The table below lists work function and surface energy for 18 films with (110) faces that contain arsenic. All values were calculated with PBEsol in VASP 6.6.1.

| crystal | crystal structure | film | work function (eV) | surface energy (J/m²) |
|---|---|---|---|---|
| AlWAs(110) | I4mm | 11.6 Å | 4.2 | 2.0 |
| TiRhAs(110) | half-Heusler | 6.2 Å | 4.2 | 1.9 |
| NbAs(110) | I4_1md | 4.9 Å | 4.7 | 1.8 |
| BAs(110) | zinc blende | 5.1 Å | 5.5 | 1.7 |
| WAs(110) | I4_1md | 3.5 Å | 4.5 | 1.6 |
| BSi2As(110) | I-42d | 5.4 Å | 4.6 | 1.6 |
| TaAs2(110) | C2/m | 9.3 Å | 5.1 | 1.6 |
| NbAs2(110) | C2/m | 6.2 Å | 5.0 | 1.5 |
| LiRh2As(110) | Heusler | 4.1 Å | 4.2 | 1.3 |
| Mo5As4(110) | I4/m | 20.3 Å | 4.2 | 1.2 |
| Ta5As4(110) | I4/m | 6.9 Å | 4.0 | 1.1 |
| Ga2AsN(110) | C2/m | 6.8 Å | 4.4 | 1.0 |
| ScTaGa2As2(110) | F222 | 8.8 Å | 4.0 | 0.9 |
| SrPdPtAs2(110) | P4/nmm | 4.4 Å | 3.8 | 0.8 |
| YScAs2(110) | P4/mmm | 5.6 Å | 4.0 | 0.7 |
| ZnSnAs2(110) | I-42d | 6.2 Å | 4.9 | 0.7 |
| SnAs(110) | rock salt | 4.0 Å | 5.0 | 0.5 |
| AgAsPI(110) | Pmm2 | 8.2 Å | 5.2 | 0.1 |

The work function of BAs(110) is the largest in the set (5.5 eV). The work function of SrPdPtAs2(110) is the smallest (3.8 eV). There is no clear trend between the work function and the surface energy here.